## Crystals that contain oxygen: c-axis lattice thermal conductivity at 300 K and density

Listed: c-axis lattice thermal conductivity at 300 K and density of 7 crystals that contain oxygen, computed with PET-MAD-S 1.6 in UPET 0.3.1. The mean atomic mass is not a calculated result. It follows from the formula.

| crystal | mean atomic mass (u) | c-axis lattice thermal conductivity at 300 K (W/(m K)) | density (g/cm³) |
|---|---|---|---|
| Ba2AuClO2 (R-3m) | 89.8 | 2 | 5.7 |
| LuBi2ClO4 (P4/mmm) | 86.5 | 1 | 8.8 |
| ZnCdO2 (P-4m2) | 52.4 | 15 | 6.3 |
| GaAgO2 (P6_3/mmc) | 52.4 | 22 | 7.3 |
| BaMoO4 (I4_1/a) | 49.5 | 2 | 4.9 |
| ScAgO2 (P6_3/mmc) | 46.2 | 22 | 5.6 |
| MgZnO2 (P-6m2) | 30.4 | 43 | 4.5 |

A higher c-axis lattice thermal conductivity at 300 K mostly goes with a lower mean atomic mass here. Compare ZnCdO2 (c-axis lattice thermal conductivity at 300 K 15 W/(m K), mean atomic mass 52.4 u) with BaMoO4 (c-axis lattice thermal conductivity at 300 K 2 W/(m K), mean atomic mass 49.5 u). ZnCdO2 has the higher c-axis lattice thermal conductivity at 300 K, yet the higher mean atomic mass. At 43 W/(m K), the c-axis lattice thermal conductivity at 300 K of MgZnO2 is the highest in the table. The lowest is that of LuBi2ClO4, at 1 W/(m K).